# On the minimum direct gap and effective electron mass of crystals that contain tin

For 7 crystals that contain tin, the minimum direct gap and effective electron mass were computed with GPAW 26.7.0 using PBEsol+D3(BJ). The values are collected in the table below. Before these calculations, all structures were relaxed with r2SCAN. As for the mean atomic mass, it follows from the formula alone and is not a product of the calculations.

<table>
<tr><th>crystal</th><th>structure</th><th>minimum direct gap (eV)</th><th>electron mass (mₑ)</th><th>mean atomic mass (u)</th></tr>
<tr><td>K2SnAs2</td><td>Ibam</td><td>1.05</td><td>0.16</td><td>69.35</td></tr>
<tr><td>KLaSn2O6</td><td>P4/mmm</td><td>2.06</td><td>0.21</td><td>51.14</td></tr>
<tr><td>ZnIn2SnO6</td><td>R3</td><td>1.30</td><td>0.17</td><td>50.97</td></tr>
<tr><td>SrSnO3</td><td>P6_3mc</td><td>2.40</td><td>0.36</td><td>50.87</td></tr>
<tr><td>Si2GeSnO8</td><td>P3</td><td>3.03</td><td>0.71</td><td>31.29</td></tr>
<tr><td>Si3SnO8</td><td>P-4m2</td><td>3.66</td><td>1.04</td><td>27.58</td></tr>
<tr><td>Li8GeSnO8</td><td>Amm2</td><td>3.25</td><td>0.58</td><td>20.83</td></tr>
</table>

Broadly speaking, effective electron mass and minimum direct gap move together: the crystals whose effective electron mass is larger mostly show a larger minimum direct gap. The tendency is not without exceptions. Thus Si2GeSnO8 has a larger effective electron mass than Li8GeSnO8 (0.71 mₑ against 0.58 mₑ), yet its minimum direct gap is smaller: 3.03 eV compared with 3.25 eV.

Calculations of this kind do not show whether all of these crystals can be made. Some of them exist only on paper.